Calculated maximum atomic spin moment and substitution energy for point defects in crystals that contain carbon

Let's start with the table. It holds the maximum atomic spin moment and substitution energy of 7 point defects in crystals that contain carbon, all computed with PBEsol in VASP 6.6.1.

\begin{tabular}{lrrrr}
\hline
crystal & crystal structure & defect & max. spin moment of an atom (μB) & substitution energy (eV) \\
\hline
ZnCN2 & I-42d & Ge-doped, cell of 32 atoms & 0.25 & 4.010 \\
ZrTa2C3 & P-3m1 & Mn-doped, cell of 24 atoms & 2.47 & 3.667 \\
ZrNbC2 & R-3m & Mn-doped, cell of 28 atoms & 2.30 & 2.825 \\
LiC & Immm & P-doped, cell of 32 atoms & 0.17 & 1.343 \\
Ca3VAs2C & P-6m2 & Ta-doped, cell of 28 atoms & 1.81 & -0.390 \\
FeSe3C & R-3c & Sb-doped, cell of 30 atoms & 2.69 & -1.022 \\
GeC3O8 & C2 & Al-doped, cell of 24 atoms & 0.25 & -4.603 \\
\hline
\end{tabular}

If you scan the substitution energy column, the top value belongs to Ge-doped ZnCN2 with 4.010 eV and the bottom value to Al-doped GeC3O8 with -4.603 eV. Knowing the maximum atomic spin moment of a crystal here doesn't let you guess its substitution energy. There is no clear pattern between them.